Here we have 10 crystals of space group I4/mmm. Their minimum direct gap, formation energy and lattice parameter a were computed with HSE06, using the unnamed plane-wave code.

\begin{tabular}{lrrr}
\hline
crystal & minimum direct gap (eV) & formation energy (eV/atom) & a (Å) \\
\hline
Sr3Al2O6 & 3.894 & -2.98 & 3.744 \\
Sb2SeO2 & 1.578 & -0.76 & 3.766 \\
Bi2SeO2 & 2.185 & -0.90 & 3.876 \\
Hf2N2O & 3.387 & -2.30 & 3.990 \\
Ba2HfSe2S2 & 1.444 & -2.11 & 4.960 \\
Ba3Lu2O6 & 3.892 & -3.07 & 4.303 \\
Ba2HfSe4 & 1.381 & -1.96 & 5.166 \\
Ti2N2O & 2.139 & -2.11 & 3.749 \\
SiPb2O4 & 2.953 & -1.62 & 3.683 \\
Zr2N2O & 3.066 & -2.27 & 3.999 \\
\hline
\end{tabular}

There is a clear tendency in the table for a higher formation energy to come with a smaller minimum direct gap. The tendency does not hold for Bi2SeO2 and Ba2HfSe2S2. The formation energy is -0.90 eV/atom for Bi2SeO2 and -2.11 eV/atom for Ba2HfSe2S2, while the minimum direct gap is 2.185 eV and 1.444 eV respectively, so the minimum direct gap of Bi2SeO2 is larger. At one end of the minimum direct gap range we find Sr3Al2O6 with 3.894 eV, and at the other end Ba2HfSe4 with 1.381 eV.